We calculated the work function and density of states near the Fermi level of 13 single layers with rev-vdW-DF2, using Quantum ESPRESSO, and collected the results in the table below.

| crystal | work function (eV) | DOS within 0.2 eV of the Fermi level (states/eV per atom) |
|---|---|---|
| ReWS4 | 4.62 | 0.49 |
| WTe2 | 4.62 | 0.16 |
| TaSnS4 | 5.76 | 0.44 |
| AgF2 | 7.33 | 0.81 |
| CoPI | 5.07 | 0.59 |
| Ga2TeSe2 | 5.44 | 0.29 |
| VGe2As | 4.62 | 0.41 |
| Ta2Te | 4.08 | 0.76 |
| Ta2PdS6 | 5.69 | 0.16 |
| ReSnS4 | 3.59 | 0.42 |
| CoPS3 | 4.92 | 0.34 |
| AlSb | 4.43 | 0.48 |
| ZnGeSb2 | 4.50 | 0.28 |

Within this set of crystals, the work function showed no clear dependence on the density of states near the Fermi level.